**Crystals of two elements: calculated maximum atomic spin moments**

Below are calculated values of the maximum atomic spin moments for 11 crystals of two elements. The method is r2SCAN, and the program is VASP 6.6.1. Before these calculations, the structures were relaxed with PBEsol. Unlike the other columns, the mean atomic mass comes from the formula alone.

```
crystal           mean atomic mass (u)  max. spin moment of an atom (μB)
Co3Ir (P3m1)                     92.25                             2.018
EuH2 (fluorite)                  51.33                             6.437
MnAg3 (P4/mmm)                   94.64                             4.272
CoRh (P-6m2)                     80.92                             2.006
FePd5 (Cm)                       97.99                             3.445
Gd2O3 (P-4m2)                    72.50                             6.745
CoNi2 (fluorite)                 58.77                             2.065
CoCu2 (I4/mmm)                   62.01                             1.855
Fe2W (P6_3/mmc)                  98.51                             2.420
V3Te4 (C2/m)                     94.75                             2.212
MnTe (wurtzite)                  91.27                             4.460
```

The maximum atomic spin moment ranges from 1.855 μB for CoCu2 to 6.745 μB for Gd2O3. The mean atomic mass does not follow the maximum atomic spin moment in any clear way in this table.